# Crystals of space group Pmma that contain carbon: formation energy, lattice parameter b, net spin moment per atom and lattice parameter a

The table holds calculated formation energy, lattice parameter b, net spin moment per atom and lattice parameter a for 8 crystals of space group Pmma that contain carbon. All runs used PBE in VASP.

```
crystal	formation energy (eV/atom)	b (Å)	net moment per atom (μB)	a (Å)
Zn3Ni2Rh7C3	0.11	2.76	0.10	11.09
Nb3NiRu2C3	-0.05	2.96	0.00	11.09
Co7Hg5C3	0.44	2.75	0.19	10.79
VRuC	-0.06	2.83	0.00	10.78
Zn5Co7BC2	-0.01	2.65	0.03	10.40
Zn5Ni7C3	0.10	2.67	0.00	10.20
Zn5Fe7C3	0.10	2.62	0.52	10.06
NbNiC	0.02	3.10	0.00	9.80
```

- For the 4 entries that contain nickel, the mean net spin moment per atom comes to 0.03 μB. For the others it is 0.18 μB.
- As a rule, the net spin moment per atom is larger where the formation energy is higher, with some exceptions.
- Compare Zn5Ni7C3 with Zn5Co7BC2: Zn5Ni7C3 has the higher formation energy (0.10 eV/atom versus -0.01 eV/atom), but a net spin moment per atom (0.00 μB) that is smaller than that of Zn5Co7BC2 (0.03 μB).